For 10 crystals of space group P3m1, we calculated the estimated Vickers hardness, transverse speed of sound and mean nearest-neighbour distance. The calculations used MACE-MPA-0 and were carried out in MACE. The calculations did not produce the mean atomic mass. It follows from the formula of each crystal.

\begin{tabular}{lrrrr}
\hline
crystal & estimated Vickers hardness (GPa) & transverse speed of sound (km/s) & mean nearest-neighbour distance (Å) & mean atomic mass (u) \\
\hline
In2SbP & 2.97 & 2.0 & 2.6477 & 96 \\
AlGa5Sb3As3 & 4.17 & 2.3 & 2.5444 & 80 \\
GaIn2As2P & 3.76 & 2.2 & 2.5476 & 80 \\
Al2Ga6SbAs7 & 4.64 & 2.5 & 2.4937 & 70 \\
Si3GeSn2 & 3.99 & 2.5 & 2.4505 & 66 \\
AlGaSbP & 4.67 & 2.8 & 2.4812 & 62 \\
InB5Sb4P2 & 6.35 & 2.8 & 2.1844 & 60 \\
AlGa2SbP2 & 4.89 & 2.8 & 2.4262 & 58 \\
Al4B4As3P5 & 6.02 & 3.5 & 2.1695 & 33 \\
Si11Ge & 7.85 & 4.5 & 2.3688 & 32 \\
\hline
\end{tabular}

Look down the table, and a pattern appears. A higher mean atomic mass generally goes with a lower transverse speed of sound. Split the table in two. The 3 crystals that contain indium average 2.3 km/s in transverse speed of sound, and the remaining ones average 3.0 km/s.